For 13 crystals of space group P4/mmm that contain oxygen, the effective hole mass, effective electron mass, minimum direct gap and mean nearest-neighbour distance shown below come from calculations with r2SCAN, run in GPAW.

| crystal | hole mass (mₑ) | electron mass (mₑ) | minimum direct gap (eV) | mean nearest-neighbour distance (Å) |
|---|---|---|---|---|
| BaSr2Hf3O9 | 1.328 | 0.5 | 4.530 | 2.234 |
| HfAl2PbO6 | 0.471 | 0.6 | 3.442 | 1.985 |
| CaHfAl2O6 | 0.838 | 0.6 | 3.318 | 1.966 |
| Ba2ZrSnO6 | 1.291 | 0.3 | 3.307 | 2.243 |
| ZrAl2PbO6 | 0.471 | 0.8 | 3.039 | 1.990 |
| BaHfAl2O6 | 2.102 | 0.6 | 2.931 | 1.998 |
| SrZrAl2O6 | 0.824 | 0.7 | 2.731 | 1.983 |
| SrMgO2 | 1.097 | 0.3 | 2.699 | 2.404 |
| CaTiSO2 | 1.439 | 0.5 | 1.620 | 2.202 |
| Sr2TiPbO6 | 0.530 | 0.2 | 1.550 | 2.147 |
| BaTiSO2 | 0.606 | 0.4 | 1.167 | 2.297 |
| CaTiAl2O6 | 0.656 | 1.0 | 1.032 | 1.951 |
| SrTiAl2O6 | 0.684 | 1.0 | 1.022 | 1.964 |

As a rule, the effective electron mass falls as the mean nearest-neighbour distance rises in this table. ZrAl2PbO6 and CaHfAl2O6 go against this tendency. ZrAl2PbO6 has the larger mean nearest-neighbour distance (1.990 Å against 1.966 Å), yet its effective electron mass is larger than that of CaHfAl2O6: 0.8 mₑ compared with 0.6 mₑ. On average, the effective electron mass comes to 0.8 mₑ for the 7 crystals that contain aluminium, and to 0.4 mₑ for the rest.